# Calculated effective electron mass and volume per atom of crystals of space group C222_1

The table lists 15 crystals of space group C222_1. For each, it gives the effective electron mass and volume per atom. The values were calculated with PBEsol in VASP.

\begin{tabular}{lrr}
\hline
crystal & electron mass (mₑ) & volume per atom (Å³) \\
\hline
Y3TaO7 & 1.099 & 13.10 \\
Na2ZnPbO4 & 0.283 & 15.66 \\
LaSb3O9 & 0.500 & 17.56 \\
SiO2 & 0.552 & 15.38 \\
SiGeO4 & 0.522 & 14.64 \\
Na2ZnSnO4 & 0.322 & 14.98 \\
Ga2InN3 & 0.090 & 12.62 \\
Na2ZnSiO4 & 0.418 & 12.78 \\
GeO2 & 0.484 & 16.32 \\
SiS2 & 0.858 & 23.45 \\
NaLiAl2O4 & 0.451 & 11.61 \\
MgZnCdS3 & 0.190 & 22.06 \\
Lu3TaO7 & 1.276 & 12.68 \\
Li2HgGeO4 & 0.383 & 12.61 \\
GeSnF4 & 0.758 & 16.63 \\
\hline
\end{tabular}

Of all the crystals, SiS2 reached the largest volume per atom: 23.45 Å³. NaLiAl2O4 had the smallest volume per atom: 11.61 Å³. No clear pattern connected volume per atom with effective electron mass among these crystals. Compare Na2ZnSiO4 with Lu3TaO7. Their volume per atom values were close, 12.78 Å³ and 12.68 Å³. Their effective electron mass values, 0.418 mₑ and 1.276 mₑ, were clearly apart.